The table lists the effective hole mass and density of 8 crystals of three elements. All values were calculated with r2SCAN in VASP.

```
crystal                hole mass (mₑ)  density (g/cm³)
NaCuI2 (R-3m)                     1.2            5.060
MgGa2Se4 (I-42m)                  0.7            4.500
Sc3InN4 (C2/c)                    0.6            5.388
HfNiSn (half-Heusler)             0.5           10.575
Mg3Te2S (C2/m)                    0.4            4.278
Zn2TeSe (Pm)                      0.3            5.485
Al5GaAs6 (P3m1)                   0.2            3.961
Ga6SbAs5 (P31m)                   0.1            5.343
```

The effective hole mass ranges from 0.1 mₑ for Ga6SbAs5 to 1.2 mₑ for NaCuI2. Knowing the density of a crystal in this table says little about its effective hole mass. A similar density does not mean a similar effective hole mass. Sc3InN4 has 5.388 g/cm³ and 0.6 mₑ, while Ga6SbAs5 has 5.343 g/cm³ and 0.1 mₑ.